This data set holds 12 point defects in crystals that contain aluminium with their substitution energy, maximum gap near the Fermi level and distance to the site's neighbours, all calculated with PBEsol using the unnamed plane-wave code.

```
crystal	crystal structure	defect	substitution energy (eV)	max. gap near the Fermi level (eV)	mean distance to neighbours (Å)
AlIn5AsP5	P3m1	Cd-doped, cell of 48 atoms	1.4	0.573	2.5594
Al4SbP3	Cm	S-doped, cell of 32 atoms	0.0	0.594	2.4246
Sc2Al2InN5	R3m	Ge-doped, cell of 40 atoms	0.2	0.703	2.1243
LiZrAlPd	F-43m	Ta-doped, cell of 32 atoms	1.7	0.906	2.6729
AlAgTe2	I-42d	Hg-doped, cell of 32 atoms	1.2	0.960	2.7896
AlAgS2	P3m1	Sn-doped, cell of 36 atoms	2.3	0.967	2.6309
Al8SbAs7	C2	Ga-doped, cell of 32 atoms	0.2	1.187	2.4957
ZnAl2O4	spinel	S-doped, cell of 28 atoms	4.6	2.849	2.2232
AlGaO3	R3c	Ge-doped, cell of 40 atoms	5.9	3.242	2.0259
MgAl2O4	Cmcm	Se-doped, cell of 70 atoms	7.7	3.244	2.2692
AlN	wurtzite	Cl-doped, cell of 72 atoms	7.4	3.778	2.3865
AlHO2	Pa-3	N-doped, cell of 32 atoms	5.4	4.113	1.3219
```

The substitution energy ranged from 0.0 eV for S-doped Al4SbP3 to 7.7 eV for Se-doped MgAl2O4. A larger maximum gap near the Fermi level tended to go with a higher substitution energy in this table. Ga-doped Al8SbAs7 and Ta-doped LiZrAlPd did not fit this. The maximum gap near the Fermi level of Ga-doped Al8SbAs7 was larger (1.187 eV against 0.906 eV), but its substitution energy, 0.2 eV, was lower than the 1.7 eV of Ta-doped LiZrAlPd. Another exception was found for Ge-doped Sc2Al2InN5, which had a larger maximum gap near the Fermi level than Cd-doped AlIn5AsP5 (0.703 eV and 0.573 eV) but a substitution energy that was lower (0.2 eV and 1.4 eV). Averaged over the 4 crystals that contain oxygen, the substitution energy was 5.9 eV. For the remaining crystals the mean was 1.8 eV. All defects were treated as neutral. Their energies refer to atoms exchanged with the pure elements.